Crystals that contain oxygen compared by effective electron mass and minimum direct gap

Below are effective electron mass and minimum direct gap of 7 crystals that contain oxygen. None of the values is measured. They were computed in SIESTA 5.4.2 with vdW-DF. Structure relaxation used a different method: LDA. The mean atomic mass is not a calculated result. It follows from the formula.

| crystal | structure | electron mass (mₑ) | mean atomic mass (u) | minimum direct gap (eV) |
|---|---|---|---|---|
| ZrHfO4 | P-4m2 | 0.83 | 55.62 | 4.42 |
| BaSrHf2O6 | P4/mmm | 0.47 | 67.79 | 4.06 |
| KLaHf2O6 | P4/mmm | 1.05 | 63.10 | 3.80 |
| BaSrZr2O6 | Pmm2 | 0.58 | 50.34 | 3.64 |
| KLaZr2O6 | P4/mmm | 0.60 | 45.64 | 3.32 |
| La2ScAlO6 | P4/mmm | 0.70 | 44.58 | 3.14 |
| KLaSn2O6 | P4/mmm | 0.22 | 51.14 | 2.24 |

The mean atomic mass and the minimum direct gap tend to rise together. Crystals with a higher mean atomic mass mostly have a larger minimum direct gap. Not every pair fits. For KLaSn2O6, the mean atomic mass is 51.14 u, higher than the 45.64 u of KLaZr2O6. Its minimum direct gap of 2.24 eV is smaller than the 3.32 eV of KLaZr2O6. Of the crystals listed, 3 contain hafnium. On average, their minimum direct gap is 4.09 eV. For the others it is 3.08 eV.